Calculated values of density, Fermi velocity and mean nearest-neighbour distance for crystals of space group Immm

Calculations with PBE in SIESTA were made for 10 crystals of space group Immm, and the density, Fermi velocity and mean nearest-neighbour distance obtained from them are listed below. No calculation was needed for the mean atomic mass, which was obtained from the formula of each crystal.

\begin{tabular}{lrrrr}
\hline
crystal & density (g/cm³) & mean Fermi velocity (×10⁵ m/s) & mean atomic mass (u) & mean nearest-neighbour distance (Å) \\
\hline
VNi2 & 8.122 & 3.326 & 56.1 & 2.524 \\
CrNi2 & 8.650 & 2.769 & 56.5 & 2.463 \\
Ni2Mo & 9.622 & 3.734 & 71.1 & 2.545 \\
GaSb & 6.448 & 11.989 & 95.7 & 2.905 \\
Ag2Pd & 10.492 & 10.211 & 107.4 & 2.864 \\
VPt2 & 16.609 & 4.468 & 147.0 & 2.702 \\
Pt2Rh & 18.080 & 3.387 & 164.4 & 2.756 \\
Pt2W & 20.529 & 5.430 & 191.3 & 2.749 \\
Pt2Os & 21.316 & 3.420 & 193.5 & 2.726 \\
Pt2Ir & 21.180 & 3.516 & 194.1 & 2.755 \\
\hline
\end{tabular}

- Among the crystals of the table, Pt2Os had the highest density, at 21.316 g/cm³, and GaSb the lowest, at 6.448 g/cm³.
- In most cases, a crystal with a higher mean atomic mass than another also had a higher density.
- This did not hold for GaSb and CrNi2. The mean atomic mass of GaSb was higher (95.7 u against 56.5 u), while its density was lower (6.448 g/cm³ against 8.650 g/cm³).
- The heavier atoms of GaSb did not make it the denser crystal. Its volume per atom was 24.656 Å³, while that of CrNi2 was 10.839 Å³, and this difference in volume more than made up for the difference in mass.
- Crystals that contain platinum, of which there were 5, had a mean density of 19.543 g/cm³, compared with 8.667 g/cm³ for all others.

PBE usually gives volumes slightly larger than measured, and so densities slightly too low.